Using MACE 0.3.16 with MACE-MPA-0, we computed the lattice parameter a and longitudinal speed of sound of 9 crystals with the cubic perovskite structure. The table summarizes the results. Unlike the other columns, the mean atomic mass follows directly from the formula.

```
crystal  mean atomic mass (u)   a (Å)  longitudinal speed of sound (km/s)
BaHfS3                  82.40  4.9944                                4.66
MgPbO3                  55.90  4.1749                                5.49
CsNbO3                  54.76  4.1795                                6.88
BaTiO3                  46.64  4.0314                                7.27
SrGeO3                  41.65  3.8538                                7.32
ScInO3                  41.55  4.0938                                6.07
SrTiO3                  36.70  3.9433                                8.00
CaTiO3                  27.19  3.8887                                9.06
MgTiO3                  24.03  3.8473                                8.79
```

Broadly, a higher longitudinal speed of sound goes with a lower mean atomic mass in this set. Despite a longitudinal speed of sound of 7.27 km/s, higher than the 6.07 km/s of ScInO3, BaTiO3 has a mean atomic mass of 46.64 u, which is higher than the 41.55 u of ScInO3. Along the series MgTiO3 8.79 km/s, CaTiO3 9.06 km/s, SrTiO3 8.00 km/s, BaTiO3 7.27 km/s, the longitudinal speed of sound goes up at some steps and down at others. The 4 crystals that contain titanium have a mean longitudinal speed of sound of 8.28 km/s, the others 6.08 km/s.